Calculations with MACE-MPA-0 in MACE 0.3.16 were carried out for 19 point defects in crystals that contain selenium, and the resulting distance to the site's neighbours, substitution energy and change in volume per atom are tabulated below.

| crystal | crystal structure | defect | mean distance to neighbours (Å) | substitution energy (eV) | change in volume (%) |
|---|---|---|---|---|---|
| ZnCd6Se3S4 | R3m | Sb-doped, cell of 42 atoms | 2.766 | 1.790 | 1.7 |
| MgZnSe2 | P-4m2 | Ga-doped, cell of 32 atoms | 2.496 | 1.687 | -1.1 |
| FeSe2 | Pnnm | I-doped, cell of 24 atoms | 2.575 | 1.491 | 3.6 |
| ZnHgSe2 | P3m1 | Sb-doped, cell of 32 atoms | 2.700 | 1.376 | 1.1 |
| Zn2Cd2Te3Se | R3m | As-doped, cell of 32 atoms | 2.615 | 1.192 | 0.2 |
| Cd5Te4Se | Cm | Sb-doped, cell of 30 atoms | 2.797 | 1.102 | 0.1 |
| Cd6Se5S | R3 | Cu-doped, cell of 24 atoms | 2.462 | 1.090 | -2.6 |
| Cd5Hg2Te6Se | Imm2 | P-doped, cell of 28 atoms | 2.534 | 0.969 | -2.6 |
| Pb6Te2SeS3 | P2/m | Sb-doped, cell of 24 atoms | 2.941 | 0.952 | 0.3 |
| CdSe | zinc blende | Hg-doped, cell of 32 atoms | 2.724 | 0.851 | 0.2 |
| Rh3Pb2Se2 | R-3m | Mn-doped, cell of 28 atoms | 2.880 | 0.763 | -1.5 |
| ZnCd4Te4Se | I-4m2 | Al-doped, cell of 50 atoms | 2.679 | 0.409 | -0.6 |
| KSbSe2 | P2/c | Te-doped, cell of 32 atoms | 2.830 | 0.396 | 1.2 |
| PtSnSe4 | Imma | Fe-doped, cell of 24 atoms | 2.398 | 0.374 | -1.0 |
| Ni2SeS | P-6m2 | Te-doped, cell of 36 atoms | 2.593 | 0.326 | 2.0 |
| BiSeI | Pnma | Sb-doped, cell of 24 atoms | 2.965 | 0.310 | -0.1 |
| GaCuSe2 | I-42d | Ag-doped, cell of 32 atoms | 2.606 | 0.251 | 1.6 |
| NiSe | NiAs type | Al-doped, cell of 32 atoms | 2.593 | -0.541 | 1.3 |
| BaSeS | Cc | Br-doped, cell of 24 atoms | 3.173 | -0.927 | 1.3 |

The substitution energy ranges from -0.927 eV for Br-doped BaSeS to 1.790 eV for Sb-doped ZnCd6Se3S4. Sorting by the distance to the site's neighbours does not bring the substitution energy into any recognisable order. Despite almost equal values of distance to the site's neighbours, 2.615 Å for As-doped Zn2Cd2Te3Se and 2.593 Å for Al-doped NiSe, the substitution energy is 1.192 eV for the one and -0.541 eV for the other. Defect energies are given for neutral defects, with atoms exchanged with the pure elements.